The minimum direct gaps of 8 crystals of space group P3m1 were computed with FLEUR MaX-R8.1, using WC, and are shown in the following table. Structural relaxation was done beforehand, with PBEsol. Mind that the mean atomic mass is not calculated here. It is fixed by the chemical formula.

```json
[
  {"crystal": "La2LuYO6", "mean atomic mass (u)": 63.8, "minimum direct gap (eV)": 3.438},
  {"crystal": "ScAlAs2", "mean atomic mass (u)": 55.4, "minimum direct gap (eV)": 1.599},
  {"crystal": "MgCd2S3", "mean atomic mass (u)": 57.6, "minimum direct gap (eV)": 1.469},
  {"crystal": "AlBPN", "mean atomic mass (u)": 20.7, "minimum direct gap (eV)": 1.281},
  {"crystal": "Ga2AsP", "mean atomic mass (u)": 61.3, "minimum direct gap (eV)": 0.806},
  {"crystal": "ZnCdTe2", "mean atomic mass (u)": 108.2, "minimum direct gap (eV)": 0.679},
  {"crystal": "SrGaGeH", "mean atomic mass (u)": 57.7, "minimum direct gap (eV)": 0.412},
  {"crystal": "Si3Ge5", "mean atomic mass (u)": 55.9, "minimum direct gap (eV)": 0.173}
]
```

Knowing the minimum direct gap of a crystal in this table tells little about its mean atomic mass.